Below you'll find maximum zone-centre phonon frequency without LO shift, density and volume per atom for 15 crystals of space group R3m. These are calculated values. I used CP2K with LDA. Keep in mind that LDA usually underestimates volumes slightly. The densities are then slightly high.

| crystal | max. phonon at Γ, no LO shift (cm⁻¹) | density (g/cm³) | volume per atom (Å³) |
|---|---|---|---|
| AlGaPN | 675.16 | 3.898 | 15.091 |
| Ga2PN | 577.86 | 5.008 | 15.289 |
| GaBAsP | 726.41 | 4.714 | 16.417 |
| AsPTe2Se | 301.84 | 5.996 | 24.373 |
| Ga2SbAs | 258.06 | 5.577 | 25.019 |
| SnPbSeS | 188.19 | 7.245 | 25.036 |
| SnAs2Te2Se2 | 202.58 | 6.423 | 25.175 |
| GeBi2Se4 | 203.67 | 7.294 | 26.230 |
| BiSbTeSe2 | 180.99 | 7.266 | 28.167 |
| ScInGeTe4 | 243.39 | 6.251 | 28.188 |
| GaTlGe2Te2 | 274.16 | 6.527 | 28.602 |
| GeBi2Te3S | 209.65 | 7.477 | 28.726 |
| Hg2TeSe | 169.34 | 8.139 | 31.000 |
| GeSnBi2Te5 | 170.16 | 7.324 | 31.423 |
| SiPbSb2 | 379.53 | 5.953 | 33.389 |

Crystals with a higher maximum zone-centre phonon frequency without LO shift mostly have a lower density. It's a tendency, not a rule. SnPbSeS and GeBi2Te3S are a counterexample. With 209.65 cm⁻¹ against 188.19 cm⁻¹, GeBi2Te3S has the higher maximum zone-centre phonon frequency without LO shift. But its density is higher: 7.477 g/cm³, against 7.245 g/cm³ for SnPbSeS. GaBAsP has the highest maximum zone-centre phonon frequency without LO shift, at 726.41 cm⁻¹. Hg2TeSe has the lowest, at 169.34 cm⁻¹. I split the table. The 4 crystals that contain phosphorus average 570.32 cm⁻¹ in maximum zone-centre phonon frequency without LO shift. The remaining ones average 225.43 cm⁻¹.